Crystals that contain hafnium and their density, formation energy and volume per atom

For 18 crystals that contain hafnium, the density, formation energy and volume per atom were calculated with PBE, using VASP, and the results are collected in the following table.

```
crystal,density (g/cm³),formation energy (eV/atom),volume per atom (Å³)
HfGeSn2Sb4 (Cm),5.51,0.2205,36.78
ZrHf2TiSe8 (C222),5.98,-1.1142,26.09
HfSnS4 (Cmmm),5.04,-0.8274,23.38
Hf4Ni4SiGe3 (P-43m),9.96,-0.7589,16.59
Hf3MoSi4 (Pm),9.39,-0.6337,16.44
SrHfCO (R3m),8.05,-1.4567,15.17
Hf2Ni3S2 (R-3m),9.60,-0.5241,14.76
BaSrZrHfO6 (C2/c),6.76,-3.3534,14.50
CaHfSnPbO6 (F-43m),7.68,-2.3526,13.84
ZrHfTiGeO8 (P2),5.59,-2.8746,12.83
ZrHfTaNbO8 (Cmm2),7.43,-2.9743,12.51
HfNbC2 (Fmmm),10.35,-0.8315,11.85
Zr4HfNb2N7 (C2/m),8.40,-1.5561,11.68
Hf2MoN3 (Immm),12.22,-1.2629,11.21
HfTiCN (Pm),9.43,-1.3413,11.12
HfNbO4 (P-4m2),8.45,-2.9107,10.98
ZrHf2TiO8 (P-42m),7.89,-3.3731,10.94
ZrHfTi2O8 (I-4),6.26,-3.2618,10.90
```

The largest volume per atom is found for HfGeSn2Sb4 and the smallest for ZrHfTi2O8. As the volume per atom increases, the formation energy mostly increases too. Compare BaSrZrHfO6 with HfTiCN. The volume per atom is larger for BaSrZrHfO6 (14.50 Å³, against 11.12 Å³), while the formation energy of BaSrZrHfO6 is lower (-3.3534 eV/atom, against -1.3413 eV/atom). Of the crystals in the table, 3 contain tin. Their mean volume per atom is 24.67 Å³, and that of the others 13.84 Å³.